## Band gaps of crystals of four elements

For 19 crystals of four elements I computed the band gaps with B3LYP. The calculations were carried out in PySCF 2.15.1, and the table summarizes the results. I took the crystal structures from earlier relaxations performed with PBEsol. Unlike the other columns, the mean atomic mass is not a result of the calculations but is fixed by the formula.

```
crystal,structure,mean atomic mass (u),band gap (eV)
ZnCu2GeSe4,I-42m,72.62,0.94
ZnCdTeSe,Pmm2,96.09,1.77
K3BaSe2Cl,P4/mmm,64.00,2.11
CdHgTeSe,P3m1,129.89,0.00
ZnCu2GeS4,I-42m,49.17,1.77
Pb4Te2SeS,R3m,149.38,1.54
CdHgSeS,P3m1,106.01,1.00
Zn2HgTe2Se,P3m1,110.92,0.82
K3BaSe2Br,P4/mmm,70.35,2.06
KAg2PS4,I-42m,51.76,2.62
AlGaIn2Sb4,P-42m,101.67,1.16
ScAl2InN4,P4mm,33.72,2.04
ScAl2GaN4,P-42m,28.08,4.80
AlGaIn2N4,P-42m,47.80,2.30
ZnHgTeSe,P3m1,118.14,0.82
AlGaIn2As4,P-42m,78.25,1.42
Cd3HgSe2S2,Pmm2,94.99,1.53
K3BaSe2I,P4/mmm,77.07,2.05
Al4Sb2AsP,Pmm2,57.17,1.93
```

I find the largest band gap for ScAl2GaN4 (4.80 eV) and the smallest band gap for CdHgTeSe (0.00 eV). On the whole, the band gap falls as the mean atomic mass rises: where the mean atomic mass is higher, the band gap is mostly smaller. An exception is Pb4Te2SeS: its mean atomic mass of 149.38 u is higher than that of ZnCu2GeSe4 (72.62 u), but its band gap is larger, 1.54 eV compared with 0.94 eV.